## Calculated transverse speed of sound, elastic constant C33 and Young's modulus of crystals of space group I-4m2 that contain oxygen

The following table reports calculated transverse speed of sound, elastic constant C33 and Young's modulus for 10 crystals of space group I-4m2 that contain oxygen. The calculations were made with SevenNet-l3i5, and SevenNet 0.13.0 was used throughout.

| crystal | transverse speed of sound (km/s) | C33 (GPa) | Young's modulus (GPa) |
|---|---|---|---|
| TaVO4 | 2.681 | 144.68 | 125 |
| NbAlO4 | 3.676 | 212.25 | 156 |
| HfGeO4 | 2.835 | 240.80 | 150 |
| LaTi2TaO8 | 2.232 | 331.36 | 79 |
| LuNbGe2O8 | 3.510 | 414.48 | 203 |
| LuNbSiGeO8 | 3.796 | 415.30 | 226 |
| TiSi2SnO8 | 4.192 | 420.58 | 217 |
| ZrHfGe2O8 | 3.651 | 421.16 | 219 |
| Hf2SiSnO8 | 3.074 | 421.71 | 182 |
| ZrHfSiGeO8 | 3.819 | 437.51 | 228 |

Of the crystals in the table, ZrHfSiGeO8 has the highest Young's modulus, at 228 GPa, and LaTi2TaO8 the lowest, at 79 GPa. As a rule, the Young's modulus and the transverse speed of sound rise together in this table, although individual crystals may depart from this.

An exception is found in LuNbGe2O8 and NbAlO4. The Young's modulus of LuNbGe2O8 is higher (203 GPa against 156 GPa), but its transverse speed of sound, at 3.510 km/s, is lower than that of NbAlO4, at 3.676 km/s. An additional case of this kind is given by LuNbSiGeO8 and TiSi2SnO8, for which the higher Young's modulus belongs to LuNbSiGeO8 (226 GPa, compared with 217 GPa for TiSi2SnO8), whereas the transverse speed of sound of LuNbSiGeO8 is lower (3.796 km/s, compared with 4.192 km/s). Of the crystals listed, 4 contain silicon. Their mean Young's modulus is 213 GPa, compared with 155 GPa for the others.